The table below covers 13 point defects in crystals that contain silicon. For each one it gives the maximum shift of a host atom, defect formation energy and outward shift of the neighbours as I computed them with PBEsol in the unnamed plane-wave code.

| crystal | crystal structure | defect | max. shift of a host atom (Å) | defect formation energy (eV) | mean outward shift of neighbours (Å) |
|---|---|---|---|---|---|
| ZnSiO3 | Cm | Si vacancy (4-fold site), cell of 29 atoms | 0.64 | 10.0 | 0.4 |
| Y2Sc2Si3 | P-6m2 | Y vacancy (3-fold site), cell of 27 atoms | 0.30 | 3.6 | −0.3 |
| Ti3MoSi4 | Pmmm | Ti vacancy (site 3 of 3), −1.5% biaxial strain in the (010) plane, cell of 31 atoms | 0.21 | 2.0 | −0.1 |
| HfTiSi4 | F222 | Hf vacancy, cell of 35 atoms | 0.21 | 3.9 | −0.1 |
| Ca3SiO5 | R3m | O vacancy (site 5 of 9), cell of 26 atoms | 0.20 | 5.8 | −0.2 |
| WMo2Si6 | C222 | Si vacancy (next to 2 Mo, 5 Si and 3 W), cell of 35 atoms | 0.18 | 1.6 | −0.1 |
| TiNb2MoSi8 | C222 | Si vacancy (next to 1 Mo, 3 Nb, 9 Si and 1 Ti), cell of 23 atoms | 0.17 | 2.1 | 0.0 |
| CaZrCo4Si4 | C2/m | Si-on-Co antisite (site 1 of 2), cell of 30 atoms | 0.14 | 1.2 | 0.1 |
| Ni4SiGe | Pmn2_1 | Ni vacancy (site 2 of 4), cell of 23 atoms | 0.11 | 1.1 | 0.0 |
| Ba2SrSi6 | P-1 | Sr vacancy, cell of 35 atoms | 0.08 | 2.8 | 0.0 |
| RuWSi | P-62m | W-on-Si antisite (3-fold site), cell of 27 atoms | 0.08 | 2.5 | 0.1 |
| Si7Ge | R3 | Ge-on-Si antisite (site 2 of 3), cell of 32 atoms | 0.06 | 0.2 | 0.0 |
| SiGe9 | I-4 | Ge-on-Si antisite, cell of 40 atoms | 0.04 | 0.0 | 0.0 |

In general, the maximum shift of a host atom and the defect formation energy go up together here. Where the maximum shift of a host atom is larger, the defect formation energy tends to be higher too. I'd point to the Si vacancy in WMo2Si6 and the Sr vacancy in Ba2SrSi6 as one exception. The maximum shift of a host atom is 0.18 Å for the Si vacancy in WMo2Si6 and 0.08 Å for the Sr vacancy in Ba2SrSi6, while the defect formation energy is 1.6 eV for the Si vacancy in WMo2Si6 and 2.8 eV for the Sr vacancy in Ba2SrSi6, so the defect formation energy of the Si vacancy in WMo2Si6 is lower despite its larger maximum shift of a host atom. Of all the entries, the Si vacancy in ZnSiO3 comes out with the largest maximum shift of a host atom (0.64 Å), while the smallest maximum shift of a host atom belongs to the Ge-on-Si antisite in SiGe9 (0.04 Å). All defects here are neutral, with energies given for atoms exchanged with the pure elements.